Listed below are 16 films that contain palladium with their work function and density of states near the Fermi level. The values were calculated in VASP 6.6.1 at the r2SCAN+rVV10 level. The calculations used structures previously relaxed with PBEsol.

```
crystal          crystal structure                     film  work function (eV)  DOS within 0.2 eV of the Fermi level (states/eV per atom)
NiPd2IrGe2(001)              P-4m2                   19.1 Å               4.807                                                       0.41
Pd2SiGe(100)                  P2_1                    9.8 Å               4.650                                                       0.30
FePd(10-10)              NiAs type                    7.0 Å               4.909                                                       0.74
Fe3NiPd(001)                     –  13 Å, Pd at the surface               4.537                                                       0.61
Pd2Pt4Mo3(001)                   –  12 Å, Pd at the surface               5.203                                                       0.89
GaPd2(001)                    Pnma                   11.7 Å               4.566                                                       0.38
PdTe2(10-10)             CdI2 type                   14.0 Å               4.949                                                       0.31
Fe2PdPt(100)                I4/mmm                    5.7 Å               4.833                                                       0.78
TiPdSi2(100)                Pmn2_1                    7.8 Å               4.530                                                       0.41
PdSi(001)                     Pmmn                   15.0 Å               4.187                                                       0.17
PdIrSi2(010)                Pmn2_1                   10.8 Å               5.053                                                       0.52
PdSbSe(001)                  P2_13                   12.6 Å               4.870                                                       0.30
Fe3Pd(111)              Cu3Au type                    6.4 Å               4.844                                                       1.05
FePdSi4(11-20)                R-3m                    5.6 Å               4.928                                                       0.38
Pd3B(001)                     Pnma                    9.7 Å               5.008                                                       0.37
PdTe(11-20)                      –  10 Å, Pd at the surface               4.739                                                       0.56
```

The densities of states near the Fermi level did not follow the work functions in any clear way. No crystal in the table had a density of states near the Fermi level above that of Fe3Pd(111), which was 1.05 states/eV per atom, or below that of PdSi(001), which was 0.17 states/eV per atom. For FePd(10-10) the work function was 4.909 eV and the density of states near the Fermi level 0.74 states/eV per atom. For PdTe2(10-10) the work function was almost the same, 4.949 eV, while the density of states near the Fermi level was clearly different, 0.31 states/eV per atom. The 5 crystals that contain iron had a mean density of states near the Fermi level of 0.71 states/eV per atom, the others one of 0.42 states/eV per atom.